### Formation energy, density of states near the Fermi level and volume per atom of crystals that contain silver

For 17 crystals that contain silver, the table gives the formation energy, density of states near the Fermi level and volume per atom that PBEsol calculations in VASP yield. The formula alone fixes the mean atomic mass, so this column does not depend on the calculations.

\begin{tabular}{lrrrr}
\hline
crystal & formation energy (eV/atom) & mean atomic mass (u) & DOS within 0.2 eV of the Fermi level (states/eV per atom) & volume per atom (Å³) \\
\hline
Li2AlAg (Heusler) & -0.1476 & 37 & 0.299 & 14.7 \\
Na2AgPdF6 (Fm-3m) & -1.7132 & 37 & 0.356 & 15.3 \\
Li3Ag2 (P4/mmm) & -0.1569 & 47 & 0.322 & 15.7 \\
LiAg2P (Heusler) & -0.1520 & 63 & 0.122 & 15.0 \\
Ag2PdH2 (I4/mmm) & 0.0568 & 65 & 0.182 & 10.9 \\
NiAgAsCl (R3m) & -0.1362 & 69 & 0.660 & 17.3 \\
Li3Ag3Sn2 (Pmm2) & -0.2852 & 73 & 0.252 & 17.4 \\
ZrAlAg (Imma) & -0.3266 & 75 & 1.186 & 17.8 \\
Y2Mg3Ag5 (Amm2) & -0.0762 & 79 & 0.688 & 21.6 \\
Sc4AgPb (P-6m2) & -0.2723 & 82 & 1.271 & 21.9 \\
LaAg3Si2 (P6/mmm) & -0.1857 & 86 & 0.437 & 19.0 \\
Ag2SiSn (Pmn2\_1) & 0.1594 & 91 & 0.369 & 19.3 \\
CuAgPdSn (R3m) & -0.1630 & 99 & 0.332 & 15.9 \\
CuAg2Sn (Pm) & 0.0111 & 99 & 0.273 & 16.8 \\
GaAg6Sn (Pmm2) & -0.0406 & 104 & 0.268 & 17.3 \\
InAg7AuPb (Pm) & 0.0815 & 127 & 0.302 & 18.6 \\
Ag2Au3 (Immm) & -0.0415 & 161 & 0.247 & 16.8 \\
\hline
\end{tabular}

As a rule, the density of states near the Fermi level is higher where the volume per atom is larger. Li3Ag3Sn2 runs against this tendency: its volume per atom is larger than that of Na2AgPdF6 (17.4 Å³ against 15.3 Å³), yet its density of states near the Fermi level is lower (0.252 states/eV per atom against 0.356 states/eV per atom). The mean volume per atom is 14.0 Å³ among the 3 crystals that contain palladium, compared with 17.8 Å³ among the others. The smallest volume per atom belongs to Ag2PdH2 (10.9 Å³), the largest volume per atom to Sc4AgPb (21.9 Å³). With 21.6 Å³ and 21.9 Å³, Y2Mg3Ag5 and Sc4AgPb almost match in volume per atom, yet they reach a density of states near the Fermi level of 0.688 states/eV per atom and 1.271 states/eV per atom.